The density of states near the Fermi level, elastic constant C11 and elastic constant C12 of 8 crystals of space group R-3m were computed at the PBE level with the unnamed plane-wave code. The table below gives the results.

| crystal | DOS within 0.2 eV of the Fermi level (states/eV per atom) | C11 (GPa) | C12 (GPa) |
|---|---|---|---|
| MgIn2As2 | 0.11 | 81.2 | 28.16 |
| CaAg4Bi2 | 0.18 | 93.3 | 43.67 |
| GeSn | 0.19 | 68.0 | 29.13 |
| In4AuPt | 0.38 | 102.2 | 52.94 |
| TiTaN2 | 0.43 | 500.0 | 163.96 |
| In2SbP | 0.49 | 84.2 | 45.70 |
| Al4CoAg | 0.51 | 141.8 | 69.57 |
| Ni3SnPbS2 | 0.52 | 96.2 | 53.34 |

Crystals with a higher density of states near the Fermi level mostly had a higher elastic constant C12 as well. Ni3SnPbS2 and TiTaN2 went against this tendency. Ni3SnPbS2 had the higher density of states near the Fermi level (0.52 states/eV per atom against 0.43 states/eV per atom), yet its elastic constant C12 (53.34 GPa) was lower than that of TiTaN2 (163.96 GPa). Ni3SnPbS2 had the highest density of states near the Fermi level, at 0.52 states/eV per atom, and MgIn2As2 the lowest, at 0.11 states/eV per atom.